## Calculated volume per atom and density of crystals that contain indium

We consider here 9 crystals that contain indium, whose volume per atom and density were computed with PBEsol in GPAW 26.7.0 and are listed in the table that follows. Unlike the other columns, the mean atomic mass is fixed by the formula alone and was not calculated.

```
crystal        structure  volume per atom (Å³)  density (g/cm³)  mean atomic mass (u)
InBi              P4/mmm                 28.44             9.45                161.90
AlIn2Bi3            P3m1                 35.68             6.85                147.26
In2Cd4AgIr           R3m                 19.01            10.70                122.42
AlInPt      half-Heusler                 19.41             9.61                112.29
In2CuBiSe2         I-4m2                 28.20             6.48                110.02
GaIn3               Cmmm                 23.47             7.33                103.55
ZnIn2Se4             I-4                 26.34             5.50                 87.27
ScInTl2F6          Fm-3m                 18.47             6.14                 68.25
Al3InB2N6             Cm                 11.68             3.57                 25.12
```

The mean atomic mass and the volume per atom broadly rise together: where the one is higher, the other is usually larger as well. Compare In2Cd4AgIr with ZnIn2Se4. With 122.42 u against 87.27 u, In2Cd4AgIr has a higher mean atomic mass, yet its volume per atom of 19.01 Å³ is smaller than the 26.34 Å³ of ZnIn2Se4. Those crystals that contain bismuth, 3 in number, average 30.77 Å³ in volume per atom, whereas the rest average 19.73 Å³.

The calculations leave open whether every crystal considered here can be produced, and certain of them are known only as hypothetical structures.